Given below are density and band gap of 8 crystals that contain magnesium, as calculated with PBE+D3(BJ) using CP2K. The mean atomic mass is not a calculated result. It follows from the formula.

| crystal | structure | density (g/cm³) | band gap (eV) | mean atomic mass (u) |
|---|---|---|---|---|
| MgH2O2 | P-3m1 | 2.385 | 4.42 | 11.7 |
| Mg2P2O7 | C2/m | 3.068 | 5.24 | 20.2 |
| Mg3ZnO4 | P-43m | 3.442 | 2.58 | 25.3 |
| SrMgF4 | P4/mmm | 3.839 | 5.66 | 31.3 |
| Mg2SeS | P-4m2 | 2.695 | 2.68 | 39.9 |
| Mg2SnS3 | Immm | 3.625 | 0.80 | 43.9 |
| MgSe | rock salt | 4.175 | 1.65 | 51.6 |
| MgZn5Te3Se3 | P3m1 | 5.099 | 0.66 | 80.9 |

At 5.099 g/cm³, the density of MgZn5Te3Se3 is the highest in the table. The lowest is that of MgH2O2, at 2.385 g/cm³. Where the density is higher, the mean atomic mass is usually higher as well. Compare Mg3ZnO4 (density 3.442 g/cm³, mean atomic mass 25.3 u) with Mg2SeS (density 2.695 g/cm³, mean atomic mass 39.9 u). Mg3ZnO4 has the higher density, yet the lower mean atomic mass. The lower density of Mg2SeS despite its heavier atoms is due to the volume per atom, 24.59 Å³ against 12.20 Å³ for Mg3ZnO4. Since density is mean atomic mass over volume per atom, the extra volume accounts for the difference. A mean density of 2.965 g/cm³ is found for the 3 crystals that contain oxygen, against 3.887 g/cm³ for the rest.